Below are band gap, ionisation energy and electron affinity for 10 films with (010) faces that contain oxygen, as obtained from calculations with HSE06 in VASP. Relaxation of the structures had been done separately with PBEsol.

<table>
<tr><th>crystal</th><th>crystal structure</th><th>film</th><th>band gap (eV)</th><th>ionisation energy (eV)</th><th>electron affinity (eV)</th></tr>
<tr><td>V2O5(010)</td><td>Pmmn</td><td>17.3 Å</td><td>2.399</td><td>7.6</td><td>5.243</td></tr>
<tr><td>AgBiO2(010)</td><td>C2/m</td><td>3.5 Å</td><td>3.056</td><td>5.6</td><td>2.547</td></tr>
<tr><td>SnSiO4(010)</td><td>–</td><td>9 Å, O at the surface</td><td>3.761</td><td>9.1</td><td>5.323</td></tr>
<tr><td>LaYSc2O6(010)</td><td>Cm</td><td>6.9 Å</td><td>3.864</td><td>5.4</td><td>1.498</td></tr>
<tr><td>SiGeO4(010)</td><td>Cmmm</td><td>12.3 Å</td><td>3.942</td><td>9.0</td><td>5.030</td></tr>
<tr><td>ScAl2InO6(010)</td><td>P2_1/c</td><td>7.7 Å</td><td>4.010</td><td>7.4</td><td>3.400</td></tr>
<tr><td>CdBiBrO2(010)</td><td>P2_1/m</td><td>6.3 Å</td><td>4.064</td><td>6.7</td><td>2.602</td></tr>
<tr><td>Al2O3(010)</td><td>Pbcn</td><td>9.6 Å</td><td>4.168</td><td>7.6</td><td>3.393</td></tr>
<tr><td>HfTiO4(010)</td><td>Pc</td><td>14.2 Å</td><td>4.334</td><td>8.6</td><td>4.266</td></tr>
<tr><td>ZrHfO4(010)</td><td>Pc</td><td>15.7 Å</td><td>5.308</td><td>8.3</td><td>3.026</td></tr>
</table>

Crystals with a higher ionisation energy tend to have a larger electron affinity as well. HfTiO4(010) and V2O5(010) do not follow this tendency. HfTiO4(010) has the higher ionisation energy (8.6 eV against 7.6 eV), but its electron affinity is smaller (4.266 eV against 5.243 eV). Of all entries, SnSiO4(010) shows the largest electron affinity (5.323 eV) and LaYSc2O6(010) the smallest (1.498 eV).